Volume per atom and density of crystals that contain oxygen

The volume per atom and density below were calculated for 13 crystals that contain oxygen with MACE-MPA-0, using MACE. Mean atomic mass is fixed by the formula and is not a result of the calculations.

| crystal | mean atomic mass (u) | volume per atom (Å³) | density (g/cm³) |
|---|---|---|---|
| Li2TiSiO5 (P4/nmm) | 18.9 | 10.50 | 2.99 |
| HfNb3O8 (Immm) | 48.8 | 12.41 | 6.53 |
| Sc2SiGeO7 (Cm) | 27.5 | 12.35 | 3.70 |
| BaTiSnPbO6 (Pm) | 60.7 | 13.87 | 7.27 |
| La3YO6 (P3m1) | 60.2 | 15.88 | 6.29 |
| CaLa2BiO6 (R-3) | 62.3 | 16.87 | 6.13 |
| LuScTa2O8 (C2) | 59.2 | 11.68 | 8.41 |
| MgZn4CdO6 (Cm) | 41.2 | 13.05 | 5.24 |
| YScAl2O6 (Imm2) | 28.4 | 10.09 | 4.67 |
| BaZr2PbO6 (I-42m) | 62.3 | 15.00 | 6.89 |
| CaPb2TeO6 (Fm-3m) | 67.8 | 14.81 | 7.60 |
| LiAlPb2O6 (P-31m) | 54.4 | 11.86 | 7.62 |
| SrTiNbSnO6 (F-43m) | 44.3 | 13.11 | 5.61 |

Of all entries, CaLa2BiO6 has the largest volume per atom (16.87 Å³) and YScAl2O6 the smallest volume per atom (10.09 Å³). On the whole, the volume per atom is larger where the mean atomic mass is higher.

One exception is LuScTa2O8 compared with MgZn4CdO6: a higher mean atomic mass (59.2 u against 41.2 u), but a smaller volume per atom (11.68 Å³ against 13.05 Å³). Of the crystals, 3 contain scandium. Their mean volume per atom is 11.37 Å³, against 13.74 Å³ for the others. La3YO6 (60.2 u) and LuScTa2O8 (59.2 u) hardly differ in mean atomic mass, but their volume per atom is 15.88 Å³ and 11.68 Å³. Calculations of this kind do not show whether all of these crystals can be made, and some exist only on paper.